### Data set of bulk modulus, Young's modulus and Poisson's ratio for crystals that contain carbon

Each row of the table is one of 9 crystals that contain carbon, and the columns give the bulk modulus, Young's modulus and Poisson's ratio. All values come from calculations with MACE-MPA-0, run in MACE.

<table>
<tr><th>crystal</th><th>structure</th><th>bulk modulus (GPa)</th><th>Young's modulus (GPa)</th><th>Poisson's ratio</th></tr>
<tr><td>Hf2CN4</td><td>P-3m1</td><td>156.1</td><td>107.72</td><td>0.39</td></tr>
<tr><td>Hf3Ta3Al2C4</td><td>P3m1</td><td>188.8</td><td>293.57</td><td>0.24</td></tr>
<tr><td>Nb2VCN2</td><td>I4mm</td><td>270.9</td><td>289.15</td><td>0.32</td></tr>
<tr><td>Mg2Fe3Co3C2</td><td>P-4m2</td><td>165.9</td><td>212.05</td><td>0.29</td></tr>
<tr><td>SiGe4Sn3C2</td><td>Cm</td><td>72.3</td><td>75.51</td><td>0.33</td></tr>
<tr><td>Ta8B3C</td><td>P422</td><td>262.5</td><td>318.97</td><td>0.30</td></tr>
<tr><td>Nb2VCN2</td><td>Immm</td><td>246.4</td><td>299.30</td><td>0.30</td></tr>
<tr><td>ZrNb5C6</td><td>C2/m</td><td>319.9</td><td>451.09</td><td>0.27</td></tr>
<tr><td>ScCo3C</td><td>Pm-3m</td><td>173.9</td><td>199.46</td><td>0.31</td></tr>
</table>

- As a general tendency, the Poisson's ratio is lower where the Young's modulus is higher.
- Ta8B3C and Hf3Ta3Al2C4 go against this tendency. The Young's modulus of Ta8B3C (318.97 GPa) is higher than that of Hf3Ta3Al2C4 (293.57 GPa), yet its Poisson's ratio (0.30) is higher than the Poisson's ratio of Hf3Ta3Al2C4 (0.24).
- With a Young's modulus of 293.57 GPa for Hf3Ta3Al2C4 and 289.15 GPa for Nb2VCN2 (I4mm), the two are close in this respect. Their Poisson's ratio, however, differs clearly, at 0.24 against 0.32.